This entry records the formation energy, density, band gap and lattice parameter a of 10 crystals of space group Cmmm that contain hydrogen. The values came from PBEsol calculations run in GPAW 26.7.0.

\begin{tabular}{lrrrr}
\hline
crystal & formation energy (eV/atom) & density (g/cm³) & band gap (eV) & a (Å) \\
\hline
FeSnH2 & 0.47 & 7.30 & 0.0 & 6.2596 \\
NaMnH4 & 0.09 & 2.32 & 0.0 & 6.4511 \\
KAl2TlH8 & -0.04 & 3.76 & 1.2 & 6.8352 \\
RbKAl2H8 & -0.18 & 2.18 & 2.1 & 7.1039 \\
ZrFeH2 & -0.33 & 7.22 & 0.0 & 6.3622 \\
ZrCoH2 & -0.40 & 7.46 & 0.0 & 6.3742 \\
ZrNiH2 & -0.44 & 7.30 & 0.0 & 6.3052 \\
ZnCdH2F2 & -0.91 & 5.24 & 0.7 & 5.9825 \\
MgZnH2F2 & -1.47 & 3.44 & 0.8 & 6.3943 \\
SrZnH2F2 & -1.51 & 3.72 & 0.6 & 7.1518 \\
\hline
\end{tabular}

In most cases, a crystal with a higher density showed a smaller lattice parameter a. ZrCoH2 and ZnCdH2F2 were one exception. Although ZrCoH2 had the higher density (7.46 g/cm³, against 5.24 g/cm³ for ZnCdH2F2), its lattice parameter a of 6.3742 Å was larger than the 5.9825 Å of ZnCdH2F2. The lattice parameter a was largest for SrZnH2F2 (7.1518 Å) and smallest for ZnCdH2F2 (5.9825 Å).

Not all of these crystals have necessarily been made. Some exist only on paper, and the calculations did not decide the question.